# Calculated transverse speed of sound, maximum zone-centre phonon frequency without LO shift and mean nearest-neighbour distance for crystals of space group Im-3m

Calculated with PBE in VASP, the transverse speed of sound, maximum zone-centre phonon frequency without LO shift and mean nearest-neighbour distance of 6 crystals of space group Im-3m are collected in the table below. No calculation enters the mean atomic mass, which the formula alone fixes.

```
crystal	mean atomic mass (u)	transverse speed of sound (km/s)	max. phonon at Γ, no LO shift (cm⁻¹)	mean nearest-neighbour distance (Å)
Cs4I3Br	124.03	1.16	63.43	3.99
Ta7Nb	169.94	1.95	181.54	2.87
AgSe3	86.20	2.10	155.37	2.79
Al4RhIr3	98.44	2.94	334.97	2.61
Al4RhRu3	64.26	3.65	348.90	2.60
Al4Co3Rh	48.45	4.02	392.79	2.51
```

At 4.02 km/s, the transverse speed of sound of Al4Co3Rh is the highest in the set, and at 1.16 km/s, that of Cs4I3Br is the lowest. Sorted by the transverse speed of sound, the crystals stand in exactly the reverse order of their mean nearest-neighbour distance. For the rest of the table the mean transverse speed of sound is 1.74 km/s, compared with 3.54 km/s for the 3 crystals that contain aluminium.